### Crystals that contain indium compared by Poisson's ratio, minimum optical phonon frequency and effective electron mass

This table holds Poisson's ratio, minimum optical phonon frequency and effective electron mass for 10 crystals that contain indium. The values come from rVV10 calculations run in the unnamed plane-wave code.

```
crystal	Poisson's ratio	min. optical phonon at Γ (cm⁻¹)	electron mass (mₑ)
ScInTe3 (Cmc2_1)	0.292	31	0.4
In2SiS3 (P-1)	0.338	34	0.4
InBPN (P-6m2)	0.330	-143	0.3
GaInS2 (P6_3mc)	0.275	21	0.1
InBiS3 (R3m)	0.349	43	0.2
GaInSeS (P-6m2)	0.280	19	0.1
Ga3InS4 (P3m1)	0.258	23	0.1
InSbSe3 (R3m)	0.350	43	0.2
GaInSeS2 (Cmc2_1)	0.288	36	0.1
InSbS (C2/m)	0.285	45	0.1
```

The highest Poisson's ratio in the table belongs to InSbSe3, at 0.350. At the other end is Ga3InS4, with 0.258. In most pairs, the crystal with the larger effective electron mass also has the higher Poisson's ratio.

Compare ScInTe3 with InBiS3. With 0.4 mₑ, ScInTe3 has a larger effective electron mass than InBiS3 (0.2 mₑ), and still its Poisson's ratio of 0.292 is lower than that of InBiS3, which is 0.349. We find a further exception in In2SiS3 and InSbSe3. Here In2SiS3 has the larger effective electron mass, 0.4 mₑ versus 0.2 mₑ, while its Poisson's ratio of 0.338 is lower than the value of 0.350 for InSbSe3. Of the crystals in the table, 4 contain gallium. Their mean Poisson's ratio is 0.275, and that of the others is 0.324. A quick reading aid for the table: negative entries are imaginary frequencies, and any such mode shows that the structure is not stable as given.